**Mean nearest-neighbour distance, minimum optical phonon frequency and maximum zone-centre phonon frequency without LO shift, crystals of two elements**

The table lists mean nearest-neighbour distance, minimum optical phonon frequency and maximum zone-centre phonon frequency without LO shift for 10 crystals of two elements. All values are calculated with PET-OMat-S+D3(BJ) in UPET.

```
crystal  structure  mean nearest-neighbour distance (Å)  min. optical phonon at Γ (cm⁻¹)  max. phonon at Γ, no LO shift (cm⁻¹)
HgS         P3_221                                2.410                             37.8                                 320.4
WSi2        P6_422                                2.552                            145.5                                 434.8
CoSi         P2_13                                2.287                            198.6                                 452.7
MoS2      P6_3/mmc                                2.397                             27.7                                 462.2
PI3           P6_3                                2.493                             31.4                                 294.2
InSe         P-6m2                                2.664                             19.3                                 220.9
MgTe2         Pa-3                                2.822                             58.6                                 233.1
CaH2      fluorite                                2.320                            727.9                                 987.1
NbAs        I4_1md                                2.605                            150.3                                 288.3
BaSe3       P4/mbm                                2.861                            −89.7                                 173.8
```

- Of all entries, BaSe3 has the largest mean nearest-neighbour distance and CoSi the smallest mean nearest-neighbour distance, with 2.861 Å and 2.287 Å.
- Crystals with a higher maximum zone-centre phonon frequency without LO shift mostly have a smaller mean nearest-neighbour distance.
- An exception is WSi2: its maximum zone-centre phonon frequency without LO shift is higher than that of HgS (434.8 cm⁻¹ against 320.4 cm⁻¹), yet its mean nearest-neighbour distance is larger (2.552 Å against 2.410 Å).

Phonon frequencies listed as negative are imaginary. Where they occur, the structure is not stable in this form.